### Calculated gap between filled and empty levels and maximum atomic spin moment of point defects in crystals that contain caesium

For 15 point defects in crystals that contain caesium, I calculated the gap between filled and empty levels and maximum atomic spin moment with PBE in CP2K. The results are in the table below. The structures were not relaxed in these calculations but had been relaxed with PBEsol before.

```
crystal     crystal structure                                                                 defect  gap between filled and empty levels (eV)  max. spin moment of an atom (μB)
CsMnSb                 P4/nmm                                             Bi-doped, cell of 24 atoms                                     0.648                              4.48
CsNiCl3              P6_3/mmc                                                                 25% Cu                                     0.827                              1.46
Cs2YAgCl6               Fm-3m                                             Te-doped, cell of 30 atoms                                     0.429                              0.90
Cs2LiInCl6              Fm-3m                                                                16.7% O                                     0.000                              0.83
CsRbSiAs2                Ima2                                             Sn-doped, cell of 30 atoms                                     0.229                              0.70
Cs2S3                  Cmc2_1                                                               16.7% As                                     0.485                              0.70
Cs2Se                    Pnma                                       H interstitial, cell of 25 atoms                                     0.517                              0.39
CsCuO                    Cmcm                                                                12.5% F                                     0.362                              0.34
CsRbNiF6                F-43m                                             Ba-doped, cell of 36 atoms                                     0.000                              0.20
CsAlO2               I4_1/amd      Hg-doped, −1% biaxial strain in the (001) plane, cell of 32 atoms                                     0.000                              0.16
CsI                 rock salt                                            I vacancy, cell of 31 atoms                                     0.000                              0.16
Cs2BrCl                P4/mmm  Cl vacancy, +1.2% biaxial strain in the (001) plane, cell of 31 atoms                                     0.192                              0.14
Cs2PdI6                 Fm-3m                                           Cs vacancy, cell of 35 atoms                                     0.000                              0.05
Cs2PdCl4               P4/mmm                                           Pd vacancy, cell of 27 atoms                                     0.000                              0.00
CsYO2                P6_3/mmc                                            O vacancy, cell of 31 atoms                                     0.000                              0.00
```

There is a general tendency for the gap between filled and empty levels to be larger where the maximum atomic spin moment is larger. This does not hold for Cs2LiInCl6 with 16.7% O and CsCuO with 12.5% F. The maximum atomic spin moment of Cs2LiInCl6 with 16.7% O is larger, at 0.83 μB against 0.34 μB, but its gap between filled and empty levels is smaller, at 0.000 eV against 0.362 eV.